# Computed mean nearest-neighbour distance and maximum atomic spin moment of films that contain iron

The following mean nearest-neighbour distance and maximum atomic spin moment of 8 films that contain iron were calculated with the unnamed plane-wave code at the PBE level.

| crystal | crystal structure | film | mean nearest-neighbour distance (Å) | max. spin moment of an atom (μB) |
|---|---|---|---|---|
| FeSb2(001) | Pnnm | 5.0 Å | 2.45 | 1.942 |
| Fe2NiPt(010) | C2/m | 4.0 Å | 2.45 | 2.967 |
| Fe3Ge(111) | Cu3Au type | 6.3 Å | 2.52 | 2.344 |
| FeNi(110) | P4/mmm | 5.2 Å | 2.48 | 2.966 |
| FeB(010) | Pnma | 4.4 Å | 1.93 | 1.610 |
| VFeB2(010) | Amm2 | 6.0 Å | 1.93 | 1.882 |
| FePt(10-10) | R-3m | 3.9 Å | 2.53 | 3.202 |
| Ga2Fe3Co5(110) | – | 10 Å, Ga at the surface | 2.42 | 2.796 |

The maximum atomic spin moment ranges from 1.610 μB for FeB(010) to 3.202 μB for FePt(10-10). Crystals with a larger maximum atomic spin moment mostly have a larger mean nearest-neighbour distance as well, though not without exception. Fe2NiPt(010) and Fe3Ge(111) go against this tendency: Fe2NiPt(010) has the larger maximum atomic spin moment (2.967 μB against 2.344 μB), yet its mean nearest-neighbour distance is smaller (2.45 Å against 2.52 Å).